This page gathers Fermi velocity and degree of spin polarisation near the Fermi level for 8 crystals of three elements. None of these numbers are measured. They come from revPBE calculations run in SIESTA. All structures used here were first relaxed with PBE.

| crystal | mean Fermi velocity (×10⁵ m/s) | degree of spin polarisation (%) |
|---|---|---|
| Fe2CoNi (P4/mmm) | 2.442 | 74 |
| FeCo2Ni (R-3m) | 2.638 | 72 |
| NbMnP2 (P-3m1) | 3.154 | 16 |
| LiNiO2 (R-3m) | 1.577 | 100 |
| FeCoNi2 (F-43m) | 2.222 | 72 |
| VMnP2 (P-3m1) | 2.544 | 9 |
| VPd2Pb (Heusler) | 2.907 | 56 |
| CoPd2Pt (Cm) | 2.912 | 59 |

Crystals with a higher Fermi velocity tend to have a lower degree of spin polarisation near the Fermi level, though not in every case. Not every pair follows this. For CoPd2Pt the Fermi velocity is 2.912 ×10⁵ m/s and the degree of spin polarisation near the Fermi level is 59 %. For VMnP2 they are 2.544 ×10⁵ m/s and 9 %. So the higher Fermi velocity here comes with the higher degree of spin polarisation near the Fermi level.